The table below summarises the work function and density of states near the Fermi level of 18 films with (10-10) faces. All values were obtained from WC calculations performed in SIESTA 5.4.2. Structural relaxation was carried out beforehand at the PBE level.

| crystal | crystal structure | film | work function (eV) | DOS within 0.2 eV of the Fermi level (states/eV per atom) |
|---|---|---|---|---|
| PdTe2(10-10) | CdI2 type | 7.1 Å | 4.8 | 0.3 |
| Zr2HfN3(10-10) | P-3m1 | 11.2 Å | 3.3 | 0.4 |
| ZrN(10-10) | NiAs type | 8.3 Å | 2.6 | 0.4 |
| Mg2Zn(10-10) | P-62m | 13.9 Å | 3.0 | 0.4 |
| Na2AgSn(10-10) | P6_3/mmc | 12.6 Å | 2.6 | 0.5 |
| PtSb(10-10) | NiAs type | 14.6 Å | 4.5 | 0.6 |
| Ni2Ge3(10-10) | P-3m1 | 7.0 Å | 4.4 | 0.6 |
| MnNiTe2(10-10) | P-3m1 | 7.0 Å | 4.6 | 0.6 |
| ZrHf2C3(10-10) | P-3m1 | 5.7 Å | 3.8 | 0.6 |
| VWN2(10-10) | P-3m1 | 7.3 Å | 4.5 | 0.7 |
| Ti3ZnAg2Ge3(10-10) | – | 12 Å, Zn at the surface | 3.8 | 0.7 |
| Ti3Ag2PdGe3(10-10) | – | 12 Å, Pd at the surface | 3.6 | 0.7 |
| TiAgGe(10-10) | – | 12 Å, Ag at the surface | 3.6 | 0.8 |
| YAlNi(10-10) | P-62m | 6.0 Å | 2.4 | 0.9 |
| Ti3TlAg2Ge3(10-10) | – | 12 Å, Tl at the surface | 3.4 | 0.9 |
| ZnCo(10-10) | NiAs type | 4.5 Å | 4.5 | 1.0 |
| CoSn(10-10) | P6/mmm | 6.1 Å | 4.1 | 1.2 |
| NiPd5(10-10) | P-3m1 | 4.8 Å | 5.1 | 1.8 |

Across the table, the work function spans from 2.4 eV in YAlNi(10-10) up to 5.1 eV in NiPd5(10-10). The data provide no clear evidence of a correlation between the density of states near the Fermi level and the work function. A mean work function of 4.5 eV is obtained for the 3 crystals that contain palladium, as opposed to 3.7 eV for the rest of the set.